## The elastic constant C12 and mean nearest-neighbour distance of crystals that contain carbon

Here are 12 crystals that contain carbon with their elastic constant C12 and mean nearest-neighbour distance. None of these numbers were measured. They come from SevenNet-0 calculations run in SevenNet.

| crystal | structure | C12 (GPa) | mean nearest-neighbour distance (Å) |
|---|---|---|---|
| K5AuSeC | R3m | 7.3 | 2.835 |
| ErVC2 | R-3m | 117.2 | 2.211 |
| TaSi4C5 | R3m | 127.6 | 1.906 |
| Ti3TaC4 | Pm-3m | 135.6 | 2.188 |
| LaCuC2O6 | R-3 | 135.9 | 1.513 |
| TaNbSiC | R3m | 142.2 | 2.330 |
| Hf4NbC5 | R-3m | 152.7 | 2.302 |
| Ta6CN2 | P-31m | 225.9 | 2.180 |
| HfNb2CN2 | P3m1 | 232.4 | 2.234 |
| TaW2C3 | P-6m2 | 252.9 | 2.219 |
| TiV2CN2 | P-6m2 | 253.6 | 2.112 |
| MoC | rock salt | 295.5 | 2.189 |

- The mean nearest-neighbour distance and the elastic constant C12 show no clear link in this table.
- At the top for elastic constant C12 stands MoC, with 295.5 GPa. At the bottom stands K5AuSeC, with 7.3 GPa.
- Compare Ti3TaC4 and TaW2C3. Their mean nearest-neighbour distance barely differs: 2.188 Å against 2.219 Å. Their elastic constant C12 does: 135.6 GPa against 252.9 GPa.